**Crystals of space group P3m1 that contain tin: computed densities**

For 14 crystals of space group P3m1 that contain tin we compute the densities with SevenNet-l3i5 in SevenNet. The table gives the values. We compute the mean atomic mass from the formula rather than from the simulations.

<table>
<tr><th>crystal</th><th>mean atomic mass (u)</th><th>density (g/cm³)</th></tr>
<tr><td>In2AuSn</td><td>136</td><td>8.704</td></tr>
<tr><td>CuAuSn2</td><td>124</td><td>9.615</td></tr>
<tr><td>In3Ni2Au2Sn3</td><td>121</td><td>9.276</td></tr>
<tr><td>Co5Au4Sn3</td><td>120</td><td>12.099</td></tr>
<tr><td>In2NiSn</td><td>102</td><td>7.610</td></tr>
<tr><td>HfSiSnC</td><td>84</td><td>7.240</td></tr>
<tr><td>MgSnAs2</td><td>73</td><td>4.271</td></tr>
<tr><td>Si2Ge3Sn</td><td>65</td><td>4.497</td></tr>
<tr><td>Sr4Li4AlSn3</td><td>63</td><td>3.663</td></tr>
<tr><td>K2Sn2CS</td><td>60</td><td>3.872</td></tr>
<tr><td>MgSnP2</td><td>51</td><td>3.297</td></tr>
<tr><td>GeSn2C5</td><td>46</td><td>6.014</td></tr>
<tr><td>MgSnN2</td><td>43</td><td>4.895</td></tr>
<tr><td>Si3SnO8</td><td>28</td><td>2.317</td></tr>
</table>

In most cases a higher density comes with a higher mean atomic mass. A comparison of MgSnN2 and Sr4Li4AlSn3 runs against this tendency. MgSnN2 has the higher density of the two (4.895 g/cm³ against 3.663 g/cm³), while its mean atomic mass (43 u) is lower than that of Sr4Li4AlSn3 (63 u). Density is mean atomic mass over volume per atom. The atoms of Sr4Li4AlSn3 are heavier than those of MgSnN2, but they also take up more room, 28.762 Å³ against 14.504 Å³. This larger volume makes Sr4Li4AlSn3 the less dense crystal. For the 4 crystals that contain gold, the mean density is 9.924 g/cm³, compared with 4.768 g/cm³ for the rest. The series MgSnN2 4.895 g/cm³, MgSnP2 3.297 g/cm³, MgSnAs2 4.271 g/cm³ replaces one element by its heavier group neighbours, and the density goes up and down along the way. Co5Au4Sn3 gives the highest density, 12.099 g/cm³. At the other end, Si3SnO8 gives 2.317 g/cm³.